**Volume per atom, density and band gap of crystals that contain scandium: calculated values**

Calculations with r2SCAN in GPAW 26.7.0 provided the volume per atom, density and band gap of the 15 crystals that contain scandium collected in the following table. The mean atomic mass follows from the formula of each compound and is included for reference, not as a calculated result.

```
crystal                    volume per atom (Å³)  density (g/cm³)  band gap (eV)  mean atomic mass (u)
Na2LiScF6 (Fm-3m)                        12.412             2.83          7.103                  21.2
ScAl3N4 (P3m1)                           11.381             3.32          3.443                  22.7
ScTaO4 (P-4m2)                           10.525             7.62          3.064                  48.3
RbScS2 (R-3m)                            24.352             3.32          2.143                  48.6
YSc2InN4 (Cmmm)                          12.539             5.79          1.158                  43.7
Ba2ScNbO6 (P4/mmm)                       14.071             6.00          0.878                  50.9
ScNi (CsCl type)                         15.609             5.51          0.000                  51.8
ScAu (CsCl type)                         19.438            10.33          0.000                 121.0
LiScAuSn (F-43m)                         18.541             8.23          0.000                  91.9
ScGaAg2 (Heusler)                        17.535             7.82          0.000                  82.6
ScHfGa4 (Pmma)                           17.276             8.05          0.000                  83.7
ScTe (P6_3/mmc)                          25.342             5.65          0.000                  86.3
ScBr2 (fluorite)                         26.067             4.35          0.000                  68.3
ScInO3 (cubic perovskite)                12.893             5.35          0.000                  41.6
Sc3InB (Pm-3m)                           20.498             4.22          0.000                  52.1
```

The largest volume per atom in the table belongs to ScBr2, with 26.067 Å³. The smallest volume per atom is that of ScTaO4, with 10.525 Å³. The table shows a tendency for the mean atomic mass to increase along with the volume per atom, such that crystals with a larger volume per atom mostly have a higher mean atomic mass. RbScS2 and ScHfGa4 do not follow the tendency. The volume per atom is 24.352 Å³ for RbScS2 and 17.276 Å³ for ScHfGa4, so larger for RbScS2, while the mean atomic mass of RbScS2 (48.6 u) is lower than that of ScHfGa4 (83.7 u). In the comparison of ScBr2 with ScAu, the expected relation is again not observed: ScBr2 shows the larger volume per atom (26.067 Å³ versus 19.438 Å³), and yet its mean atomic mass of 68.3 u is lower than the value of 121.0 u for ScAu. On average, the volume per atom is 12.496 Å³ for the 3 crystals that contain oxygen and 18.416 Å³ for the others.